# Results for crystals of three elements: electronic permittivity and volume per atom

For 11 crystals of three elements, the electronic permittivity and volume per atom were calculated with PBEsol using VASP, and the results are given below.

```
crystal             electronic relative permittivity  volume per atom (Å³)
MgZnO2 (C2/m)                                    4.1                  9.55
TiGe3O8 (P2/m)                                   5.2                  9.67
Mg3ZnO4 (P-6m2)                                  3.4                 11.12
NaSbO3 (Pnma)                                    4.4                 11.48
YGaN2 (I-42d)                                    7.4                 13.00
Cs3As5O9 (P31m)                                  3.2                 22.18
MgCdS2 (Cm)                                      5.0                 23.61
TiSeS (I2_12_12_1)                               8.7                 25.51
Na4I3Cl (Pm-3m)                                  3.2                 30.44
Tl2BrCl (R-3m)                                   5.0                 33.42
RbLi3I4 (Pm-3m)                                  3.7                 33.80
```

When the crystals are ordered by volume per atom, the values of the electronic permittivity show no clear trend.